We report the density of states near the Fermi level, mean nearest-neighbour distance and surface energy of 8 films that contain ruthenium. Each value was calculated with PBEsol, as implemented in CP2K 2026.2.

```
crystal       crystal structure    film  DOS within 0.2 eV of the Fermi level (states/eV per atom)  mean nearest-neighbour distance (Å)  surface energy (J/m²)
RuB2(100)                  Pmmn   4.3 Å                                                      0.408                               1.8636                   3.12
TaVRu2(110)              P4/mmm   4.1 Å                                                      1.230                               2.5217                   2.85
TaAlRu2(110)             P4/mmm   4.4 Å                                                      0.917                               2.5576                   2.68
TaNbRu2(110)             P4/mmm   4.3 Å                                                      1.000                               2.6005                   2.60
TiNbRu2(110)            Heusler   4.4 Å                                                      0.856                               2.5396                   2.38
Ru2SiGe(100)             Pmn2_1   8.9 Å                                                      0.845                               2.4067                   2.17
RuO2(100)                rutile  11.2 Å                                                      0.597                               1.9253                   1.70
VRuO4(010)                 Cmmm  13.1 Å                                                      0.674                               1.8559                   0.79
```

The density of states near the Fermi level is highest for TaVRu2(110) (1.230 states/eV per atom) and lowest for RuB2(100) (0.408 states/eV per atom). The density of states near the Fermi level mostly increases together with the mean nearest-neighbour distance. The trend does not hold for TaAlRu2(110) and TaVRu2(110). Although the mean nearest-neighbour distance of TaAlRu2(110) is larger (2.5576 Å compared with 2.5217 Å), its density of states near the Fermi level is lower, at 0.917 states/eV per atom against 1.230 states/eV per atom. Although their mean nearest-neighbour distance is almost equal, at 2.5217 Å for TaVRu2(110) and 2.5396 Å for TiNbRu2(110), the two differ clearly in density of states near the Fermi level: 1.230 states/eV per atom against 0.856 states/eV per atom. Averaged over the 3 crystals that contain tantalum, the density of states near the Fermi level is 1.049 states/eV per atom, against 0.676 states/eV per atom for the other crystals.